**Crystals that contain sulfur: mean nearest-neighbour distance, band gap and density**

The mean nearest-neighbour distance, band gap and density of 14 crystals that contain sulfur were calculated with PBE in VASP 6.6.1, and the results are collected in the following table.

```
crystal        structure  mean nearest-neighbour distance (Å)  band gap (eV)  density (g/cm³)
Zn3Hg2Te2Se2S         Cm                                 2.54          0.000             6.19
TiMo2SnS8           C2/m                                 2.44          0.000             4.08
Ca2CdHgS4           P3m1                                 2.62          0.876             3.74
RbMnCuS2           I-4m2                                 2.64          0.479             4.02
EuGa2Se2S2            Pm                                 2.47          0.000             4.82
MgSnSeS              R3m                                 2.77          0.514             4.56
Mg2Cd2HgS5          P3m1                                 2.52          0.695             4.21
Ba2ScTaS6            R-3                                 2.60          0.774             4.74
CaFeSO            Cmc2_1                                 2.08          0.000             3.53
Li4TiS3O          Cmc2_1                                 2.10          1.810             2.06
Bi2SO2            I4/mmm                                 2.51          0.810             8.80
InS                 Pnma                                 2.60          0.000             5.04
HfS            rock salt                                 2.58          0.000            10.19
Hg2TeS              Imma                                 2.52          1.610             5.15
```

Among these crystals, MgSnSeS has the largest mean nearest-neighbour distance (2.77 Å) and CaFeSO the smallest mean nearest-neighbour distance (2.08 Å). The mean nearest-neighbour distance shows no systematic dependence on the density for these crystals.

The band gaps obtained here with PBE are expected to be smaller than measured ones, as is usual for this method.